We start with a table of 9 crystals that contain yttrium. Its columns show the bulk modulus and volume per atom, each calculated with SIESTA at the PW91 level.

| crystal | structure | bulk modulus (GPa) | volume per atom (Å³) |
|---|---|---|---|
| YIn3 | Cu3Au type | 54 | 25.2 |
| YGa2 | P6/mmm | 74 | 21.2 |
| Y4AlPd4Bi | P4/m | 85 | 22.3 |
| YS | rock salt | 95 | 21.2 |
| YGaN2 | P-4m2 | 122 | 15.1 |
| Y2InN3 | P-3m1 | 154 | 14.3 |
| YAlIn2N4 | Cmmm | 165 | 12.5 |
| YSc2N3 | I4/mmm | 174 | 12.7 |
| YSc2N3 | P-3m1 | 180 | 12.6 |

The highest bulk modulus in this table is that of YSc2N3 (P-3m1), 180 GPa, while the lowest is that of YIn3, 54 GPa. In most cases, a crystal whose bulk modulus is higher has a smaller volume per atom. Compared with YGa2, Y4AlPd4Bi has the higher bulk modulus (85 GPa against 74 GPa), yet its volume per atom of 22.3 Å³ is larger than the 21.2 Å³ of YGa2.